## Calculation of distance to the site's neighbours and change in volume per atom for point defects in crystals that contain tantalum

The distance to the site's neighbours and change in volume per atom of 9 point defects in crystals that contain tantalum have been calculated with PET-OMat-S, using UPET. The results are collected in the following table.

| crystal | crystal structure | defect | mean distance to neighbours (Å) | change in volume (%) |
|---|---|---|---|---|
| K2TaNbO6 | Fm-3m | Hg-doped, cell of 30 atoms | 2.875 | 0.163 |
| Ti3TaSi4 | Pmmm | 6.25% As | 2.867 | 1.061 |
| Ta2Cu3 | I4/mmm | Zn-doped, cell of 25 atoms | 2.717 | 0.543 |
| Ta2Si | I4/mcm | Mn-doped, cell of 24 atoms | 2.589 | −0.002 |
| YTaO4 | P2/c | 3.12% Se | 2.510 | 5.332 |
| TaN | P6_3/mmc | In-doped, cell of 32 atoms | 2.368 | 1.221 |
| Ta3SiC2 | P6_3/mmc | 6.25% B | 2.236 | 0.375 |
| TaNbC | P3m1 | 25% V | 2.101 | −2.593 |
| Ta2O5 | Pmmn | 2.5% Si | 2.047 | 1.393 |

Across these crystals, the change in volume per atom gives no clear indication of the distance to the site's neighbours. For Hg-doped K2TaNbO6 a distance to the site's neighbours of 2.875 Å was obtained, the largest in the set, and for Ta2O5 with 2.5% Si one of 2.047 Å, the smallest.